Here 10 point defects in crystals that contain indium are set side by side by their distance to the site's neighbours and substitution energy. Every value was computed with PET-OMat-S+D3(BJ) using UPET 0.3.1.

```
crystal,crystal structure,defect,mean distance to neighbours (Å),substitution energy (eV)
Ga3InTe4,P3m1,"Fe-doped, cell of 32 atoms",2.582,1.7
InAs,zinc blende,"Si-doped, cell of 32 atoms",2.565,1.3
GaIn2AsP2,Cm,"Pb-doped, cell of 36 atoms",2.663,1.2
Ga3InS4,P3m1,"Te-doped, cell of 32 atoms",2.617,1.0
GaIn3Se4,P3m1,"Hg-doped, cell of 32 atoms",2.726,0.8
Ga3InTe2Se2,P3m1,"Hg-doped, cell of 32 atoms",2.694,0.8
GaIn3TeSe3,P3m1,"I-doped, cell of 32 atoms",2.883,0.3
In3SbAsP,Pm,"S-doped, cell of 24 atoms",2.670,-0.6
NbInO4,P2/c,"Si-doped, cell of 24 atoms",1.870,-0.7
In3SbP2,P3m1,"S-doped, cell of 24 atoms",2.650,-1.2
```

Knowing the substitution energy of a crystal here says little about its distance to the site's neighbours, as the two do not follow each other in any clear way. The highest substitution energy in the table belongs to Fe-doped Ga3InTe4, at 1.7 eV, while S-doped In3SbP2 sits at the other end with -1.2 eV. Among the 6 entries that contain gallium, the mean substitution energy is 1.0 eV, while for the others it is -0.3 eV. Here the defects carry no charge, and their energies are calculated for exchange of atoms with the pure elements.